The ionisation energy and minimum direct gap shown here for 13 films with (001) faces come from HSE06@PBE calculations run in GPAW 26.7.0. All geometries were relaxed with r2SCAN first, and the values here were calculated on those.

<table>
<tr><th>crystal</th><th>crystal structure</th><th>film</th><th>ionisation energy (eV)</th><th>minimum direct gap (eV)</th></tr>
<tr><td>Sr2PdO3(001)</td><td>Immm</td><td>6.4 Å</td><td>4.2</td><td>2.14</td></tr>
<tr><td>PbTe(001)</td><td>rock salt</td><td>12.9 Å</td><td>4.8</td><td>1.45</td></tr>
<tr><td>InCl(001)</td><td>Cmcm</td><td>11.3 Å</td><td>5.5</td><td>2.49</td></tr>
<tr><td>AlN(001)</td><td>rock salt</td><td>10.1 Å</td><td>5.6</td><td>4.45</td></tr>
<tr><td>MgSe(001)</td><td>rock salt</td><td>8.2 Å</td><td>5.9</td><td>3.21</td></tr>
<tr><td>CsI3(001)</td><td>Pnma</td><td>15.1 Å</td><td>6.6</td><td>2.79</td></tr>
<tr><td>RbF(001)</td><td>rock salt</td><td>11.5 Å</td><td>7.5</td><td>6.84</td></tr>
<tr><td>PbF2(001)</td><td>P4_12_12</td><td>8.0 Å</td><td>7.5</td><td>5.95</td></tr>
<tr><td>SnO2(001)</td><td>Fd-3m</td><td>8.9 Å</td><td>7.5</td><td>2.67</td></tr>
<tr><td>TaInO4(001)</td><td>P2/c</td><td>10.4 Å</td><td>8.0</td><td>4.50</td></tr>
<tr><td>YNbO4(001)</td><td>P2/c</td><td>7.9 Å</td><td>8.4</td><td>5.71</td></tr>
<tr><td>SiGeO4(001)</td><td>P2_1/c</td><td>4.7 Å</td><td>9.4</td><td>6.26</td></tr>
<tr><td>NaBiF6(001)</td><td>Fm-3m</td><td>13.0 Å</td><td>11.8</td><td>5.26</td></tr>
</table>

- At 6.84 eV, the minimum direct gap of RbF(001) is the largest minimum direct gap here. The smallest minimum direct gap is that of PbTe(001), at 1.45 eV.
- On the whole, a larger minimum direct gap goes along with a higher ionisation energy in this table.
- Compare RbF(001) with NaBiF6(001). Although the minimum direct gap of RbF(001) is larger (6.84 eV against 5.26 eV), its ionisation energy is lower, at 7.5 eV against 11.8 eV.